Density and formation energy of crystals that contain caesium

For 10 crystals that contain caesium the table gives density and formation energy. The numbers were calculated with PBE+D3(BJ), run in SIESTA.

```
crystal     structure  density (g/cm³)  formation energy (eV/atom)
CsHgSb       P6_3/mmc              6.5                       -0.44
Cs4Ag3AuO4       Fmm2              5.7                       -0.88
Cs2AgBiI6       Fm-3m              5.0                       -1.25
Cs2InAgI6       Fm-3m              5.0                       -1.31
Cs2InAgBr6      Fm-3m              4.7                       -1.52
CsAsO2           Pbcm              4.5                       -1.53
CsRb3As4O8         Pm              4.2                       -1.52
Cs2InAgCl6      Fm-3m              4.0                       -1.68
Cs2CdCl4       I4/mmm              3.7                       -1.97
Cs3BrCl2        P-6m2              3.5                       -2.26
```

On the whole, the crystals with a higher density are also the ones with a higher formation energy. Compare CsAsO2 and CsRb3As4O8. The density of CsAsO2 is higher (4.5 g/cm³ against 4.2 g/cm³), but its formation energy is lower (-1.53 eV/atom against -1.52 eV/atom). The series Cs2InAgCl6 4.0 g/cm³, Cs2InAgBr6 4.7 g/cm³, Cs2InAgI6 5.0 g/cm³ shows the density rising at each step down the group.